## Table of density and lattice parameter a for crystals of space group P4/nmm that contain fluorine

Calculated density and lattice parameter a are given here for 9 crystals of space group P4/nmm that contain fluorine. The method is PET-OMat-S, and the program is UPET. The column of mean atomic mass needs no calculation. The formula fixes it.

```
crystal  density (g/cm³)  mean atomic mass (u)   a (Å)
SnClF              4.727                    58  4.0301
BaClF              4.365                    64  4.4505
SrBrF              4.546                    62  4.2556
YOF                5.028                    41  3.8565
LaOF               5.891                    58  4.0381
PbClF              6.857                    87  4.1336
BaAlGeF            4.656                    64  4.2844
SrClF              3.845                    47  4.1720
CaClF              2.961                    32  3.9182
```

The table shows a tendency. As the lattice parameter a grows, the mean atomic mass mostly grows as well. The tendency fails for SrBrF and PbClF. The lattice parameter a is 4.2556 Å for SrBrF and 4.1336 Å for PbClF. The mean atomic mass is 62 u for SrBrF and 87 u for PbClF, so that of SrBrF is lower. The lattice parameter a ranges from 3.8565 Å for YOF to 4.4505 Å for BaClF. The lattice parameter a rises steadily along CaClF 3.9182 Å, SrClF 4.1720 Å, BaClF 4.4505 Å. In this series one element moves down its group.